**Table of work function and mean nearest-neighbour distance for films with (001) faces**

This table collects calculated work function and mean nearest-neighbour distance for 8 films with (001) faces, obtained with LDA in the unnamed code.

```
crystal        crystal structure                     film  work function (eV)  mean nearest-neighbour distance (Å)
Al3Ru2(001)               I4/mmm                   14.3 Å                 3.4                               2.4986
Pa3Si2C4(001)                  –   9 Å, Si at the surface                 5.2                               1.9035
CaScGe2(001)                   –   8 Å, Sc at the surface                 4.1                               2.7042
Co2MoB4(001)                Immm                   12.3 Å                 5.4                               1.9065
ScN(001)               rock salt                   11.3 Å                 3.8                               2.1651
BaGe2Sn(001)                Cmcm                   10.4 Å                 3.8                               2.8310
Ag2Au(001)                     –  12 Å, Au at the surface                 5.5                               2.8231
Ag(001)                      fcc                    8.0 Å                 4.6                               2.7994
```

The largest mean nearest-neighbour distance in the table belongs to BaGe2Sn(001) (2.8310 Å), the smallest to Pa3Si2C4(001) (1.9035 Å). Sorting by mean nearest-neighbour distance gives no clear order in work function. In mean nearest-neighbour distance, BaGe2Sn(001) and Ag2Au(001) are close, at 2.8310 Å and 2.8231 Å, yet in work function they are well apart, at 3.8 eV and 5.5 eV.